### Crystals that contain oxygen compared by formation energy and mean nearest-neighbour distance

The table lists the formation energy and mean nearest-neighbour distance of 11 crystals that contain oxygen, calculated with PBEsol+D3 in GPAW 26.7.0.

```
crystal             formation energy (eV/atom)  mean nearest-neighbour distance (Å)
Ba3PbO (Pm-3m)                         −1.4710                                2.923
Ba3SnO (Pm-3m)                         −1.5043                                2.914
Ca6GeSnO2 (Fm-3m)                      −1.7044                                2.543
InO (I4/mmm)                           −1.3999                                2.184
SrCaSn2O6 (P4/mmm)                     −2.2916                                2.176
In2O3 (R-3c)                           −1.6926                                2.120
GaO (I4/mmm)                           −1.6032                                2.022
Na2GeO3 (Cmc2_1)                       −1.8519                                1.935
CuO (P4_2/mmc)                         −0.5430                                1.930
Na2SiO3 (Cmc2_1)                       −2.4066                                1.848
SO3 (R-3c)                             −0.5105                                1.677
```

The highest formation energy belongs to SO3 (−0.5105 eV/atom) and the lowest to Na2SiO3 (−2.4066 eV/atom). No consistent trend connects the mean nearest-neighbour distance with the formation energy in the table. A similar mean nearest-neighbour distance need not mean a similar formation energy: InO and SrCaSn2O6 have mean nearest-neighbour distances of 2.184 Å and 2.176 Å but formation energies of −1.3999 eV/atom and −2.2916 eV/atom.